# Point defects in crystals that contain silicon: calculated gap between filled and empty levels and maximum atomic spin moment

We compute the gap between filled and empty levels and maximum atomic spin moment of 17 point defects in crystals that contain silicon with PBE0@PBE, using GPAW, and collect the results in the table below. The geometries stem from an earlier relaxation at the PBE level.

| crystal | crystal structure | defect | gap between filled and empty levels (eV) | max. spin moment of an atom (μB) |
|---|---|---|---|---|
| SiSn3O8 | Cmmm | N-doped, cell of 24 atoms | 3.40 | 0.31 |
| SnSiO4 | C222_1 | Si vacancy, cell of 23 atoms | 3.68 | 0.64 |
| Si3N4 | P6_3/m | C-doped, cell of 28 atoms | 2.42 | 0.23 |
| SiO2 | P4_2/mnm | P-doped, −3.6% biaxial strain in the (001) plane, cell of 24 atoms | 2.50 | 0.33 |
| Si3GeSn2N8 | Pm | 12.5% C | 2.15 | 0.24 |
| Si2GeN4 | Pm | Sb-doped, cell of 28 atoms | 1.94 | 0.16 |
| MgZnSi2N4 | P2_1 | 12.5% C | 2.22 | 0.20 |
| Mg2SiGeN4 | Pc | Bi-doped, cell of 32 atoms | 1.62 | 0.11 |
| LiSiNO | Pca2_1 | Li-on-Si antisite, cell of 32 atoms | 1.80 | 0.37 |
| Si2GeO6 | C2 | B-doped, cell of 36 atoms | 1.43 | 0.16 |
| SiGe5N8 | Pm | C-doped, cell of 28 atoms | 2.75 | 0.25 |
| Si3Ge3N8 | R3 | C-doped, cell of 28 atoms | 3.08 | 0.24 |
| SiSnC2 | P3m1 | C interstitial, cell of 37 atoms | 1.88 | 0.23 |
| Si3GeO8 | P2/m | 6.25% N | 3.28 | 0.29 |
| Si5GeN8 | Pm | 12.5% O | 2.06 | 0.21 |
| ZrHfSi2O8 | I-4m2 | 12.5% N | 2.78 | 0.28 |
| SiC | P6_3mc | 16.7% Sb | 1.84 | 0.23 |

A larger maximum atomic spin moment mostly goes with a larger gap between filled and empty levels in this set. One exception is the Li-on-Si antisite in LiSiNO: its maximum atomic spin moment is larger than that of C-doped Si3N4 (0.37 μB against 0.23 μB), yet its gap between filled and empty levels is smaller (1.80 eV against 2.42 eV).